The table below lists the maximum atomic spin moment and gap between filled and empty levels of 14 point defects in crystals that contain silicon, all calculated with HSE06 in the unnamed code.

```json
[
  {"crystal": "SiSn6O8", "crystal structure": "F-43m", "defect": "Ga-doped, cell of 30 atoms", "max. spin moment of an atom (μB)": 0.2, "gap between filled and empty levels (eV)": 1.1},
  {"crystal": "SiO2", "crystal structure": "C2/c", "defect": "2.78% Br", "max. spin moment of an atom (μB)": 0.1, "gap between filled and empty levels (eV)": 2.7},
  {"crystal": "Ca2SiO4", "crystal structure": "I4/mmm", "defect": "H-doped, cell of 35 atoms", "max. spin moment of an atom (μB)": 0.1, "gap between filled and empty levels (eV)": 1.1},
  {"crystal": "In2Si2O7", "crystal structure": "C2/m", "defect": "Ti-doped, cell of 44 atoms", "max. spin moment of an atom (μB)": 0.8, "gap between filled and empty levels (eV)": 2.2},
  {"crystal": "Cu2SiS3", "crystal structure": "Cmc2_1", "defect": "Cd-doped, cell of 36 atoms", "max. spin moment of an atom (μB)": 0.2, "gap between filled and empty levels (eV)": 0.9},
  {"crystal": "MgSiN2", "crystal structure": "Pna2_1", "defect": "Ge-doped, cell of 32 atoms", "max. spin moment of an atom (μB)": 0.2, "gap between filled and empty levels (eV)": 1.3},
  {"crystal": "Mg2SiO4", "crystal structure": "P-3m1", "defect": "12.5% In", "max. spin moment of an atom (μB)": 0.8, "gap between filled and empty levels (eV)": 2.1},
  {"crystal": "Si", "crystal structure": "Cmcm", "defect": "Co-doped, cell of 60 atoms", "max. spin moment of an atom (μB)": 1.8, "gap between filled and empty levels (eV)": 0.5},
  {"crystal": "ZrSiO4", "crystal structure": "I4_1/amd", "defect": "H-doped, cell of 36 atoms", "max. spin moment of an atom (μB)": 0.2, "gap between filled and empty levels (eV)": 1.2},
  {"crystal": "SiS2", "crystal structure": "I-42d", "defect": "Bi-doped, cell of 48 atoms", "max. spin moment of an atom (μB)": 0.1, "gap between filled and empty levels (eV)": 0.8},
  {"crystal": "BeSiN2", "crystal structure": "Pna2_1", "defect": "S-doped, cell of 64 atoms", "max. spin moment of an atom (μB)": 0.1, "gap between filled and empty levels (eV)": 2.1},
  {"crystal": "Y2Si2O7", "crystal structure": "C2/m", "defect": "B-doped, cell of 33 atoms", "max. spin moment of an atom (μB)": 0.7, "gap between filled and empty levels (eV)": 2.3},
  {"crystal": "SiC", "crystal structure": "P6_3mc", "defect": "4.17% Mo", "max. spin moment of an atom (μB)": 1.1, "gap between filled and empty levels (eV)": 0.9},
  {"crystal": "Si3N4", "crystal structure": "P6_3/m", "defect": "Pd-doped, cell of 42 atoms", "max. spin moment of an atom (μB)": 0.7, "gap between filled and empty levels (eV)": 1.5}
]
```

A first guess might be that maximum atomic spin moment and gap between filled and empty levels go together, but in this table they show no clear relation. A quick scan shows that the gap between filled and empty levels ranges from 0.5 eV for Co-doped Si up to 2.7 eV for SiO2 with 2.78% Br. On average, the gap between filled and empty levels is 1.8 eV for the 7 crystals that contain oxygen and 1.1 eV for the remaining ones.